Here are 12 crystals that contain hafnium with their maximum zone-centre phonon frequency without LO shift, formation energy, minimum optical phonon frequency and mean nearest-neighbour distance. Every value comes from a MACE-MPA-0 calculation in MACE.

```
crystal                max. phonon at Γ, no LO shift (cm⁻¹)  formation energy (eV/atom)  min. optical phonon at Γ (cm⁻¹)  mean nearest-neighbour distance (Å)
BaCaHf2O6 (Fm-3m)                                    817.97                       -3.46                           -177.8                                2.249
Ca2HfSnO6 (I4/m)                                     783.77                       -2.93                           -161.1                                2.148
HfSnO4 (P-4m2)                                       669.09                       -2.65                            -52.6                                2.055
Zr3HfTi4Si8 (Pmm2)                                   373.29                       -0.53                            -49.0                                2.646
HfTiN2O (Cm)                                         723.13                       -2.06                             36.0                                2.041
Hf3W2N5 (R-3m)                                       479.72                       -1.08                             47.8                                2.222
ZrHfSn2O6 (R3m)                                      734.82                       -2.64                             60.7                                2.089
HfWS8 (P422)                                         300.48                       -0.52                             98.0                                2.315
Hf2ZnCdO6 (R3)                                       621.75                       -2.71                             98.7                                2.076
Hf5C2N3 (C2/m)                                       556.70                       -1.57                            107.3                                2.263
HfSi2PbO8 (I-4m2)                                    918.38                       -2.60                            117.6                                1.742
HfPtGe (half-Heusler)                                169.88                       -0.98                            155.8                                2.671
```

Maximum zone-centre phonon frequency without LO shift and mean nearest-neighbour distance roughly move against each other: where the maximum zone-centre phonon frequency without LO shift is higher, the mean nearest-neighbour distance is mostly smaller. The trend fails for BaCaHf2O6 and HfSnO4. BaCaHf2O6 leads in maximum zone-centre phonon frequency without LO shift, 817.97 cm⁻¹ to 669.09 cm⁻¹, and yet its mean nearest-neighbour distance of 2.249 Å is larger than the 2.055 Å of HfSnO4. Looking at mean nearest-neighbour distance, the range runs from 1.742 Å for HfSi2PbO8 up to 2.671 Å for HfPtGe.

A minus sign on a phonon frequency here marks an imaginary frequency. If one shows up, this form of the structure is not stable. Calculations of this kind cannot show whether each of these crystals can be made, and some of them exist only on paper.